Calculated minimum direct gaps across crystals that contain nitrogen

We computed minimum direct gaps with r2SCAN in VASP 6.6.1 for 9 crystals that contain nitrogen, and the table gives the results. The structures used here had already been relaxed with PBEsol. Unlike the other columns, the mean atomic mass needs no calculation, since the formula fixes it.

```
crystal            minimum direct gap (eV)  mean atomic mass (u)
Si2CN4 (P2_1/m)                      2.768                 17.74
Al2InB5N8 (I-4m2)                    3.588                 20.93
Al2GaN3 (P3m1)                       3.526                 27.62
Al6GaInN8 (Pm)                       2.996                 28.66
Si5PbN8 (I-4)                        2.815                 32.83
ScAl2InN4 (P2/m)                     2.373                 33.72
YSc2Ga3N6 (P3m1)                     1.750                 39.34
Ga2InBN4 (Cm)                        1.596                 40.14
YGaN2 (P-4m2)                        2.213                 46.66
```

Of all entries, Al2InB5N8 has the largest minimum direct gap, at 3.588 eV, and Ga2InBN4 the smallest, at 1.596 eV. There is a clear tendency in the table for a higher mean atomic mass to come with a smaller minimum direct gap. Look at Al2GaN3 and Si2CN4 to see that the rule is not strict: Al2GaN3 has a higher mean atomic mass (27.62 u against 17.74 u), but a larger minimum direct gap (3.526 eV against 2.768 eV). If we split the table, the 4 crystals that contain aluminium average 3.121 eV in minimum direct gap, the remaining ones 2.228 eV.